Calculated band gap and density of crystals of space group I4/mmm that contain fluorine

For 10 crystals of space group I4/mmm that contain fluorine, the band gap and density were calculated with PBEsol using Quantum ESPRESSO. The results are given below.

```
crystal,band gap (eV),density (g/cm³)
Rb2MgF4,6.41,3.99
Au5Br4F,0.00,9.90
Cu5Br4F,0.00,6.12
K2MgCl2F2,5.05,2.18
Ag5Br4F,0.00,6.44
Rb2MnF4,2.17,4.12
Ag5Cl4F,0.20,5.70
Cd3Br4F2,1.70,4.32
Rb4SrMgZn2F12,4.69,4.43
Li3Cl2F,6.02,2.15
```

- The density is mostly lower where the band gap is larger, though not in every case.
- The tendency does not hold for Rb2MgF4 and K2MgCl2F2. The band gap of Rb2MgF4 is larger, 6.41 eV against 5.05 eV, but its density, 3.99 g/cm³, is higher than that of K2MgCl2F2, 2.18 g/cm³.
- Down one group of the periodic table, the series Cu5Br4F 6.12 g/cm³, Ag5Br4F 6.44 g/cm³, Au5Br4F 9.90 g/cm³ shows a density that rises step by step.
- Averaged over the 4 crystals that contain bromine, the density is 6.70 g/cm³, against 3.76 g/cm³ for the rest.
- The density ranges from 2.15 g/cm³ for Li3Cl2F to 9.90 g/cm³ for Au5Br4F.

Measured band gaps are usually larger than those obtained with PBEsol.